Crystals that contain copper: volume per atom and minimum optical phonon frequency

The values in this table are volume per atom and minimum optical phonon frequency for 12 crystals that contain copper, calculated in SIESTA at the vdW-DF-C09 level.

| crystal | volume per atom (Å³) | min. optical phonon at Γ (cm⁻¹) |
|---|---|---|
| Cu2ZnSnSe4 (I-42m) | 23.67 | 51.31 |
| InCuAu2 (P4/mmm) | 16.93 | 63.48 |
| Sc3CuO (Pm-3m) | 15.74 | 117.08 |
| CuAg2 (I4/mcm) | 15.42 | 63.69 |
| Al2CuAg (P-6m2) | 15.00 | 78.41 |
| Al2CuPt (P-6m2) | 14.39 | 84.37 |
| NiCu2 (fluorite) | 13.09 | 199.73 |
| Cu2O (Pn-3m) | 12.75 | 77.87 |
| Cu2Ir (CdI2 type) | 12.56 | 89.78 |
| GaInCu2O4 (P-3m1) | 12.47 | 36.84 |
| ScGaCu2O4 (P-3m1) | 11.84 | 43.41 |
| CuO (wurtzite) | 11.10 | 66.30 |

The minimum optical phonon frequency is highest for NiCu2, with 199.73 cm⁻¹, and lowest for GaInCu2O4, with 36.84 cm⁻¹. For these crystals, knowing the volume per atom does not help much in guessing the minimum optical phonon frequency.